This table holds the band gap, shear modulus and density of 6 crystals that contain scandium, calculated with r2SCAN in the unnamed code. Mean atomic mass is taken from the formula and is not an output of the runs.

\begin{tabular}{lrrrr}
\hline
crystal & band gap (eV) & mean atomic mass (u) & shear modulus (GPa) & density (g/cm³) \\
\hline
Sc3AlN4 (Pm) & 1.371 & 27.2 & 71.37 & 3.59 \\
LaScAl2O6 (P-3m1) & 4.003 & 33.4 & 72.14 & 4.68 \\
ScGaO3 (R3c) & 4.667 & 32.5 & 83.49 & 5.10 \\
ScAlAg2O4 (P-3m1) & 2.001 & 44.0 & 46.02 & 5.90 \\
Ba2ScSbO6 (Fm-3m) & 4.193 & 53.7 & 100.59 & 6.42 \\
Y3ScPt4Bi4 (P-43m) & 0.000 & 160.7 & 46.69 & 10.87 \\
\hline
\end{tabular}

As a rule in this table, a higher shear modulus goes together with a larger band gap. I note Sc3AlN4 against ScAlAg2O4 as an exception: the shear modulus is 71.37 GPa vs. 46.02 GPa, so the shear modulus of Sc3AlN4 is higher, while its band gap, 1.371 eV, is smaller than the 2.001 eV I get for ScAlAg2O4.